**Band gap and mean nearest-neighbour distance: calculated values for films that contain magnesium**

The table lists the band gap and mean nearest-neighbour distance of 12 films that contain magnesium, calculated with PBEsol in GPAW 26.7.0.

| crystal | crystal structure | film | band gap (eV) | mean nearest-neighbour distance (Å) |
|---|---|---|---|---|
| La3Mg(111) | – | 9 Å, La at the surface | 0.0 | 3.473 |
| Mg3Si2Pb(111) | – | 15 Å, Pb at the surface | 0.0 | 2.758 |
| Ca2Mg4Ge3(111) | – | 11 Å, Ca at the surface | 0.0 | 2.786 |
| Ca5Mg2(110) | – | 14 Å, Mg at the surface | 0.0 | 3.431 |
| Mg2Sn(111) | antifluorite | 11.7 Å | 0.2 | 2.865 |
| MgTe2(110) | Pa-3 | 7.4 Å | 0.9 | 2.788 |
| MgZnPI(11-20) | P3m1 | 8.5 Å | 1.6 | 2.405 |
| MgCdTe2(11-20) | R3m | 6.9 Å | 1.9 | 2.749 |
| MgSe(001) | rock salt | 5.4 Å | 2.4 | 2.631 |
| Mg2SeS(010) | Pmmn | 5.3 Å | 2.4 | 2.572 |
| MgGe3SnO8(100) | – | 10 Å, Sn at the surface | 3.3 | 1.910 |
| MgZr2O5(001) | Cmcm | 10.4 Å | 3.8 | 1.962 |

No crystal in the table exceeds the mean nearest-neighbour distance of La3Mg(111), which is 3.473 Å, and none falls below that of MgGe3SnO8(100), which is 1.910 Å. There is a general tendency for the mean nearest-neighbour distance to be smaller where the band gap is larger. Compare Mg2Sn(111) (band gap 0.2 eV, mean nearest-neighbour distance 2.865 Å) with Mg3Si2Pb(111) (band gap 0.0 eV, mean nearest-neighbour distance 2.758 Å). The band gap is larger for Mg2Sn(111), but the mean nearest-neighbour distance is larger, contrary to the tendency.